For 9 crystals with the fcc structure the elastic constant C12 and product of resistivity and mean free path were computed with LDA, using VASP 6.6.1, and the results are listed below.

\begin{tabular}{lrr}
\hline
crystal & C12 (GPa) & resistivity × mean free path (×10⁻¹⁶ Ω m²) \\
\hline
Ir & 275 & 3.7 \\
Ag & 125 & 8.2 \\
Li & 14 & 9.1 \\
Ni & 207 & 3.8 \\
Ti & 110 & 4.9 \\
Rh & 226 & 3.2 \\
Au & 186 & 8.2 \\
Cu & 165 & 6.4 \\
Pt & 271 & 3.4 \\
\hline
\end{tabular}

The product of resistivity and mean free path is largest for Li, with 9.1 ×10⁻¹⁶ Ω m², and smallest for Rh, with 3.2 ×10⁻¹⁶ Ω m². In most cases, a crystal whose product of resistivity and mean free path is larger has an elastic constant C12 that is lower. The trend does not hold everywhere. Au has a larger product of resistivity and mean free path than Ti (8.2 ×10⁻¹⁶ Ω m² vs. 4.9 ×10⁻¹⁶ Ω m²), and still its elastic constant C12 (186 GPa) is higher than that of Ti (110 GPa). A similar case is Ir against Rh. The product of resistivity and mean free path of Ir is larger (3.7 ×10⁻¹⁶ Ω m² versus 3.2 ×10⁻¹⁶ Ω m²), but its elastic constant C12 of 275 GPa is higher than the 226 GPa of Rh.